A table of point defects in crystals that contain selenium with their distance to the site's neighbours and change in volume per atom

The table below lists the distance to the site's neighbours and change in volume per atom of 13 point defects in crystals that contain selenium, all calculated with LDA in CP2K.

```
crystal     crystal structure                                             defect  mean distance to neighbours (Å)  change in volume (%)
Ga4Se3S                  P3m1                                             25% Si                             2.37                 −0.56
MoSe2                P6_3/mmc      25% P, −3% biaxial strain in the (0001) plane                             2.41                 −3.85
Al2CdSe4                  I-4                         Ga-doped, cell of 35 atoms                             2.41                  0.03
Ti2TeSe3                 P3m1                         As-doped, cell of 24 atoms                             2.48                  1.34
Ga2CuAsSe2              I-4m2                         Sn-doped, cell of 54 atoms                             2.49                  0.96
MoSeS                    P3m1                                           8.33% As                             2.51                 −0.30
Al2TeSe                  P3m1                         Sb-doped, cell of 32 atoms                             2.61                 −1.41
Mo2SeS3                  P3m1                                           8.33% Sb                             2.70                  1.58
ZrSn4Se2S8               P3m1                                             25% Bi                             2.75                  1.34
Se                         C2  8.33% Bi, +2% biaxial strain in the (11-20) plane                             2.76                  0.38
SnSeS                  P6_3mc                                             25% Cl                             2.79                  0.26
Sb4Te5Se                 P2/m                                           12.5% Si                             2.82                 −3.15
Sn3TeSe2                P-3m1                         Cl-doped, cell of 24 atoms                             3.07                 −0.15
```

Knowing the distance to the site's neighbours of a crystal in this table tells us little about its change in volume per atom. The 3 crystals that contain tin have a mean distance to the site's neighbours of 2.87 Å, the others one of 2.56 Å.